Films with (010) faces: density of states near the Fermi level and work function

The table covers 13 films with (010) faces. Their density of states near the Fermi level and work function were obtained from calculations with PBEsol in GPAW. The crystal structures had been relaxed beforehand with PBE.

\begin{tabular}{lrrrr}
\hline
crystal & crystal structure & film & DOS within 0.2 eV of the Fermi level (states/eV per atom) & work function (eV) \\
\hline
Hf3O8(010) & Cmmm & 11.2 Å & 1.2 & 6.87 \\
CuAgS2(010) & P2\_1/c & 9.5 Å & 0.7 & 5.56 \\
WP2(010) & Cmc2\_1 & 16.8 Å & 0.3 & 4.94 \\
Si4GeC(010) & Cm & 5.4 Å & 0.3 & 4.93 \\
PdSi(010) & Pnma & 6.9 Å & 0.4 & 4.68 \\
TiVSi4(010) & Amm2 & 3.5 Å & 1.3 & 4.64 \\
MoSiGe(010) & P2\_1/m & 3.4 Å & 0.6 & 4.61 \\
WSiGe(010) & Pmmn & 8.1 Å & 0.7 & 4.53 \\
Cu2Au2Sn3Pb(010) & – & 11 Å, Pb at the surface & 0.5 & 4.20 \\
TaAl(010) & Cmmm & 19.0 Å & 0.6 & 4.19 \\
ZrHfSi2(010) & Pmc2\_1 & 15.9 Å & 0.6 & 3.92 \\
ZrSiGe(010) & Fdd2 & 6.8 Å & 0.7 & 3.67 \\
Ba4Al2SbAs(010) & – & 10 Å, As at the surface & 0.9 & 2.73 \\
\hline
\end{tabular}

Work function and density of states near the Fermi level show no consistent trend with respect to each other here.